### Surface energy, mean nearest-neighbour distance and band gap of films that contain cadmium

This table gives surface energy, mean nearest-neighbour distance and band gap for 6 films that contain cadmium. They were computed in VASP at the PBEsol level.

| crystal | crystal structure | film | surface energy (J/m²) | mean nearest-neighbour distance (Å) | band gap (eV) |
|---|---|---|---|---|---|
| Mg2Cd3Te5(11-20) | R3m | 4.6 Å | 0.27 | 2.7328 | 2.3 |
| Mg3Zn2CdTe6(10-10) | P31m | 20.1 Å | 0.30 | 2.6772 | 1.7 |
| Cd2PI(11-20) | P3m1 | 6.5 Å | 0.28 | 2.5569 | 1.5 |
| Cd3TeSe2(110) | Cmc2_1 | 13.0 Å | 0.26 | 2.6294 | 1.2 |
| Al5Cd2(100) | I4/mmm | 4.4 Å | 0.95 | 2.8382 | 0.0 |
| MgZnCdO3(100) | P2_1/m | 5.5 Å | 1.75 | 2.0107 | 0.0 |

The mean nearest-neighbour distance is largest for Al5Cd2(100) (2.8382 Å) and smallest for MgZnCdO3(100) (2.0107 Å). The mean nearest-neighbour distance and the band gap show no clear relation in this table.